We use UPET to calculate, with PET-OMat-S, the lattice parameter a and elastic constant C33 of 17 crystals of space group P4/nmm that contain arsenic. The table collects the results.

| crystal | a (Å) | C33 (GPa) |
|---|---|---|
| CoRuAs | 3.654 | 398 |
| Co2As | 3.573 | 357 |
| CoWAs | 3.649 | 354 |
| NiIrAs | 3.622 | 328 |
| NbSiAs | 3.514 | 292 |
| NiPtAs | 3.750 | 236 |
| ThAs2 | 4.097 | 114 |
| ThAsTe | 4.309 | 112 |
| LaZn2GaAs | 4.559 | 105 |
| LiBeAs | 3.745 | 104 |
| LiMgAs | 3.960 | 95 |
| SrAg2As2 | 4.468 | 90 |
| LaZn2SnAs | 4.818 | 87 |
| NaTiAs | 4.195 | 61 |
| NaMgAs | 4.426 | 61 |
| NaZnAs | 4.203 | 60 |
| KMgAs | 4.588 | 38 |

Where the elastic constant C33 is higher, the lattice parameter a tends to be smaller. LaZn2GaAs and NaTiAs break the tendency. The elastic constant C33 is higher for LaZn2GaAs (105 GPa, against 61 GPa), while the lattice parameter a is larger for LaZn2GaAs (4.559 Å, against 4.195 Å). Splitting the table, we find a mean lattice parameter a of 4.527 Å among the 3 crystals that contain zinc and 3.968 Å among the remaining ones.